We consider 13 crystals of space group P-6m2. Their Poisson's ratio, bulk modulus, volume per atom and shear modulus, given in the table, are results of PET-OMat-S calculations carried out in UPET.

| crystal | Poisson's ratio | bulk modulus (GPa) | volume per atom (Å³) | shear modulus (GPa) |
|---|---|---|---|---|
| Al3Rh | 0.42 | 103 | 15.5 | 17.5 |
| Ti3SeS2 | 0.21 | 126 | 15.7 | 92.7 |
| Cr2W3N5 | 0.33 | 232 | 9.7 | 89.3 |
| DyFeCo4 | 0.31 | 133 | 13.9 | 59.0 |
| MgTiHg6 | 0.38 | 52 | 21.9 | 13.6 |
| Co3Ag | 0.34 | 151 | 12.7 | 55.6 |
| Ti2MoSiC2 | 0.25 | 206 | 12.0 | 124.7 |
| Li2Y2MgSn | 0.27 | 40 | 24.4 | 22.2 |
| MgMn6Ge3Sn3 | 0.27 | 94 | 16.1 | 51.6 |
| NdFeCuSi3 | 0.28 | 127 | 15.0 | 64.4 |
| Sc5GaN6 | 0.31 | 157 | 13.3 | 70.3 |
| Nb5MoN6 | 0.28 | 321 | 10.8 | 169.2 |
| WMoN2 | 0.34 | 354 | 10.1 | 130.9 |

The volume per atom is largest for Li2Y2MgSn, which reaches 24.4 Å³, and smallest for Cr2W3N5, which has 9.7 Å³. The volume per atom and the bulk modulus tend to move in opposite directions: where the volume per atom is larger, the bulk modulus is mostly lower.

One exception is Ti3SeS2. Its volume per atom of 15.7 Å³ exceeds the 15.5 Å³ of Al3Rh, while its bulk modulus, at 126 GPa, is higher than that of Al3Rh, at 103 GPa. Grouping the table, we obtain a mean volume per atom of 20.8 Å³ for the 3 crystals that contain magnesium and of 12.9 Å³ for all others.